## The band gaps of crystals that contain cadmium

Below you will find 10 crystals that contain cadmium. Their band gaps were calculated with HSE06, and VASP 6.6.1 was the program used. Before these calculations, the crystal structures had been relaxed with PBEsol. Strictly speaking, the mean atomic mass is not a result of these calculations but a value that follows from the formula.

```
crystal     structure  mean atomic mass (u)  band gap (eV)
ZnCd2Te3           Cc                   112          1.751
ZnCdTe2          P3m1                   108          1.685
Cs2CdPbBr6      Fm-3m                   106          2.639
Cd4HgSe4S         R3m                   100          1.023
CdPbO2         P2_1/m                    88          1.865
CdS            P6_3mc                    72          2.241
Cd2SO            P3m1                    68          0.560
Cd2SO           P-4m2                    68          1.039
Ga2CdS4        spinel                    54          2.514
MgCdS2           P3m1                    50          3.115
```

Among these crystals, MgCdS2 has the largest band gap (3.115 eV). The smallest value, 0.560 eV, is found for Cd2SO (P3m1). It is worth checking whether mean atomic mass and band gap are related. For these crystals, no clear link can be seen.